## Aluminium-doped crystals: calculated distance to the site's neighbours, change in volume per atom and maximum gap near the Fermi level

We calculated the distance to the site's neighbours, change in volume per atom and maximum gap near the Fermi level of 9 aluminium-doped crystals using r2SCAN as implemented in VASP 6.6.1, and the results are collected in the following table.

| crystal | crystal structure | defect | mean distance to neighbours (Å) | change in volume (%) | max. gap near the Fermi level (eV) |
|---|---|---|---|---|---|
| MgPb2SeS2 | Immm | Al-doped, cell of 30 atoms | 2.572 | -0.90 | 0.392 |
| GaCuSe2 | I-42d | Al-doped, cell of 32 atoms | 2.407 | -0.12 | 0.652 |
| TiSi4C5 | R3m | Al-doped, cell of 40 atoms | 1.994 | 0.86 | 0.856 |
| CdSiAs2 | I-42d | Al-doped, cell of 32 atoms | 2.501 | -0.80 | 0.987 |
| ZnO | rock salt | Al-doped, cell of 32 atoms | 1.959 | 0.54 | 1.389 |
| LiGaTe2 | I-42d | Al-doped, cell of 40 atoms | 2.628 | 0.02 | 2.062 |
| Ga2BiSe4 | P4/nnc | Al-doped, cell of 28 atoms | 2.411 | -0.10 | 2.379 |
| Si5SnC6 | P31m | Al-doped, cell of 36 atoms | 2.011 | 0.87 | 2.797 |
| MgO | rock salt | Al-doped, cell of 54 atoms | 1.983 | 1.10 | 5.468 |

Across the table, the distance to the site's neighbours generally runs opposite to the change in volume per atom: where the change in volume per atom is larger, the distance to the site's neighbours is usually smaller. For Al-doped LiGaTe2 and Al-doped GaCuSe2 the tendency does not hold. With 0.02 %, the change in volume per atom of Al-doped LiGaTe2 is larger than the -0.12 % of Al-doped GaCuSe2, yet its distance to the site's neighbours, 2.628 Å, is larger than 2.407 Å. An additional exception appears for Al-doped Si5SnC6 and Al-doped ZnO, where the larger change in volume per atom belongs to Al-doped Si5SnC6 (0.87 %, as opposed to 0.54 %) even though the distance to the site's neighbours of Al-doped Si5SnC6 is larger (2.011 Å compared with 1.959 Å).